# The density, effective electron mass, band gap and mean nearest-neighbour distance of crystals that contain aluminium

Listed below are the density, effective electron mass, band gap and mean nearest-neighbour distance of 10 crystals that contain aluminium, as calculated in VASP with r2SCAN.

```
crystal	density (g/cm³)	electron mass (mₑ)	band gap (eV)	mean nearest-neighbour distance (Å)
AlGaIn2S6 (P-6m2)	4.12	0.1	0.759	2.44
AlInS3 (R-3)	4.02	0.2	2.036	2.43
Al5AuS8 (F-43m)	3.80	0.3	1.653	2.34
Al2InP2N (Imm2)	3.71	0.2	1.332	2.10
ScZn2Al3O8 (Cm)	4.45	0.4	3.472	1.90
HfAl2PbO6 (R32)	8.55	0.9	2.813	1.97
Al3In2Sb2P3 (Cm)	4.15	0.4	1.345	2.47
ScTaNbAlO8 (Cm)	5.13	1.2	3.785	1.90
LuYAl2O6 (R32)	6.88	1.1	5.896	1.95
LiAlPb2O6 (P-31m)	7.97	0.1	0.343	2.01
```

The band gap and the mean nearest-neighbour distance tend to move in opposite directions: crystals with a larger band gap mostly show a smaller mean nearest-neighbour distance. The tendency does not hold for AlInS3 and LiAlPb2O6. The band gap is 2.036 eV for AlInS3 and 0.343 eV for LiAlPb2O6, but the mean nearest-neighbour distance of AlInS3, 2.43 Å, is larger than the 2.01 Å of LiAlPb2O6.